Formation energy and band gap of crystals of space group R32 that contain bismuth

We calculated the formation energy and band gap of 7 crystals of space group R32 that contain bismuth with PBEsol, using Quantum ESPRESSO 7.5, and list them in the table. The mean atomic mass needs no calculation of the crystal, since it follows from the formula alone.

```
crystal    formation energy (eV/atom)  band gap (eV)  mean atomic mass (u)
Ti3Nb3Bi2                      -0.105           0.00                 105.0
LiAgBi2O6                      -0.873           0.00                  62.9
KLiBi2O6                       -1.093           0.24                  56.0
LaFe2BiO6                      -1.856           0.00                  55.6
SrTiBi2O6                      -1.913           0.71                  64.9
ScBiO3                         -2.339           2.14                  60.4
Sc3BiO6                        -2.990           3.15                  44.0
```

Crystals with a higher formation energy tend to have a smaller band gap. Not every pair fits, however. Compared with LaFe2BiO6, KLiBi2O6 has the higher formation energy, -1.093 eV/atom against -1.856 eV/atom, and still its band gap of 0.24 eV is larger than the 0.00 eV of LaFe2BiO6.